The calculations used MACE-MPA-0 in MACE 0.3.16 and cover 19 point defects in crystals that contain manganese. For each, the table gives the change in volume per atom and distance to the site's neighbours.

| crystal | crystal structure | defect | change in volume (%) | mean distance to neighbours (Å) |
|---|---|---|---|---|
| MnBi2Se4 | C2/m | Pb-doped, cell of 28 atoms | -0.155 | 3.20 |
| MnTe2 | Pa-3 | 12.5% Bi | 1.952 | 2.86 |
| Mn2BiSb | P-6m2 | 12.5% Pb | 0.032 | 2.86 |
| MnFePt6 | P4/mmm | 16.7% Ag | 1.273 | 2.81 |
| MgMnCr4Se8 | F-43m | Cd-doped, cell of 28 atoms | 2.063 | 2.78 |
| Mn6FeCu | Pm-3 | 16.7% Hf | 12.800 | 2.74 |
| MnCoNi3Pt3 | P4mm | 16.7% Fe | -1.734 | 2.63 |
| Mn2SiS4 | Pnma | Sb-doped, cell of 28 atoms | 1.912 | 2.60 |
| MnCoSb | half-Heusler | Ni-doped, cell of 24 atoms | 0.311 | 2.56 |
| MnFe2Ni7Pt2 | Pmm2 | 12.5% Cu | -0.060 | 2.55 |
| V2MnFe | P4/mmm | 25% Cr | 1.082 | 2.49 |
| MnAlCoSi | F-43m | Ge-doped, cell of 32 atoms | 1.195 | 2.48 |
| MnFe | CsCl type | 12.5% Ni | 0.306 | 2.46 |
| MnP4 | P-1 | Ge-doped, cell of 30 atoms | 1.345 | 2.31 |
| MnCoF4 | Cmm2 | S-doped, cell of 24 atoms | 2.196 | 2.25 |
| Mn2AlB2 | Cmmm | 25% Mo | 6.839 | 2.25 |
| NbMnC | Pnc2 | N-doped, cell of 24 atoms | -0.347 | 2.13 |
| Mn3Cd2O8 | P6_3mc | N-doped, cell of 26 atoms | 0.762 | 1.94 |
| Li2Mn3CdO8 | R-3m | Be-doped, cell of 28 atoms | -1.057 | 1.63 |

Mn6FeCu with 16.7% Hf shows the largest change in volume per atom, 12.800 %. At the other end, MnCoNi3Pt3 with 16.7% Fe has the smallest change in volume per atom, -1.734 %. For these crystals, knowing the change in volume per atom says little about the distance to the site's neighbours.